**Crystals that contain antimony: densities of states near the Fermi level**

For 10 crystals that contain antimony, we collect here the densities of states near the Fermi level as obtained from TASK calculations carried out in VASP 6.6.1. The geometries were taken from an earlier relaxation with r2SCAN. Note that the mean atomic mass is determined by the composition, not by the calculations.

| crystal | DOS within 0.2 eV of the Fermi level (states/eV per atom) | mean atomic mass (u) |
|---|---|---|
| MgCdPb2Sb4 (I-4) | 0.020 | 130 |
| TaSiSb (P4/nmm) | 0.169 | 110 |
| YSb (rock salt) | 0.064 | 105 |
| GaSb (rock salt) | 0.496 | 96 |
| Ga3InSb2As2 (P3m1) | 0.015 | 90 |
| Ga2InSb2P (P3m1) | 0.050 | 88 |
| GaBSbAs (Pmm2) | 0.012 | 69 |
| BSb (R-3m) | 0.026 | 66 |
| BSi2Sb (I-42d) | 0.027 | 47 |
| Al3InSbN3 (Pm) | 0.159 | 45 |

The density of states near the Fermi level ranges from 0.012 states/eV per atom for GaBSbAs to 0.496 states/eV per atom for GaSb. The density of states near the Fermi level does not follow the mean atomic mass in any recognizable way across these crystals.